# Maximum atomic spin moments of crystals that contain cobalt

We look at the maximum atomic spin moments of 9 crystals that contain cobalt. The numbers are calculated, not measured. The method is PBEsol, and the program is GPAW. Mean atomic mass needs no calculation of the crystal. The formula fixes it.

| crystal | structure | mean atomic mass (u) | max. spin moment of an atom (μB) |
|---|---|---|---|
| CdCoSn2O6 | R3 | 50.48 | 2.5 |
| Fe2CoCu | Cmcm | 58.54 | 2.5 |
| CoO | R-3m | 37.47 | 2.3 |
| Fe3Co2Ni2W | Cmm2 | 73.33 | 2.2 |
| MnCoN | Pnma | 42.63 | 2.1 |
| Co4AgPdSn2 | R3m | 85.93 | 1.6 |
| ZnCoTe2 | P4/mmm | 94.88 | 1.2 |
| HfCoWSi2 | I-4m2 | 95.49 | 0.7 |
| Hf2MnCo | Heusler | 117.71 | 0.2 |

The maximum atomic spin moment and the mean atomic mass tend to move in opposite directions. A larger maximum atomic spin moment mostly comes with a lower mean atomic mass. One exception is Fe2CoCu against MnCoN. Fe2CoCu has the larger maximum atomic spin moment (2.5 μB against 2.1 μB). Yet its mean atomic mass is higher: 58.54 u against 42.63 u.